### Point defects in crystals that contain molybdenum: calculated change in volume per atom and distance to the site's neighbours

Using VASP with PBE, change in volume per atom and distance to the site's neighbours were calculated for 15 point defects in crystals that contain molybdenum. The table gives the results.

| crystal | crystal structure | defect | change in volume (%) | mean distance to neighbours (Å) |
|---|---|---|---|---|
| WMoSi2Ge2 | P4mm | Nb-doped, cell of 24 atoms | 0.86 | 2.7014 |
| W2MoC3 | P-6m2 | 16.7% P | 5.98 | 2.4281 |
| Mo | bcc | V-doped, cell of 32 atoms | −0.47 | 2.7215 |
| CuIrMo6 | P4/mmm | 4.17% W | 0.05 | 2.7945 |
| ScTaMo4 | F-43m | Pb-doped, cell of 24 atoms | 1.13 | 3.1870 |
| WMoN2 | Pmm2 | 25% Sb | 6.17 | 2.4103 |
| AlMo3 | Pm-3n | Ag-doped, cell of 32 atoms | 0.63 | 2.8120 |
| TaMoN2 | Pmm2 | 6.25% O | 0.57 | 2.2806 |
| Co4WMo3 | P-6m2 | 25% Pt | 4.38 | 2.7755 |
| MoB2 | P6_3/mmc | 12.5% C | −0.95 | 1.7081 |
| Mo3Si | Fm-3m | In-doped, cell of 32 atoms | 1.84 | 2.7752 |
| TaMo2C3 | P-6m2 | 4.17% S | 1.49 | 2.3709 |
| W3MoSi5Ge3 | Cm | 11.1% Zn | −0.10 | 2.6759 |
| NiMoSi | half-Heusler | Al-doped, cell of 24 atoms | 0.59 | 2.4777 |
| Ca2WMoO8 | C2 | 12.5% N | 2.72 | 1.8435 |

The distance to the site's neighbours and the change in volume per atom do not follow each other in any clear way here. The distance to the site's neighbours ranges from 1.7081 Å for MoB2 with 12.5% C to 3.1870 Å for Pb-doped ScTaMo4.